## Crystals of space group P4/mmm: volume per atom and net spin moment per atom

For 8 crystals of space group P4/mmm, the table gives the volume per atom and net spin moment per atom as calculated with r2SCAN in the unnamed plane-wave code. The column of mean atomic mass needs no calculation. We read it off the formula.

| crystal | mean atomic mass (u) | volume per atom (Å³) | net moment per atom (μB) |
|---|---|---|---|
| CoPt | 127.0 | 13.355 | 1.2 |
| MnCo2Ni2Pt2Ru | 97.7 | 12.768 | 1.3 |
| HfVCo2 | 86.8 | 14.003 | 0.8 |
| In2CoNi | 86.8 | 15.203 | 0.3 |
| RbFeBr4 | 76.8 | 35.595 | 0.0 |
| Fe4Co3Pt | 74.4 | 12.157 | 2.3 |
| Ba2ZrRuO6 | 56.3 | 13.912 | 0.2 |
| Fe2SnPbO6 | 53.4 | 11.368 | 0.8 |

RbFeBr4 has the largest volume per atom in the table, 35.595 Å³, and Fe2SnPbO6 has the smallest volume per atom, 11.368 Å³. Crystals with a larger net spin moment per atom mostly have a smaller volume per atom. MnCo2Ni2Pt2Ru and Fe2SnPbO6 break the tendency. The net spin moment per atom is larger for MnCo2Ni2Pt2Ru (1.3 μB, against 0.8 μB), while the volume per atom is larger for MnCo2Ni2Pt2Ru (12.768 Å³, against 11.368 Å³). The mean volume per atom comes to 13.497 Å³ for the 5 crystals that contain cobalt, against 20.292 Å³ for the rest.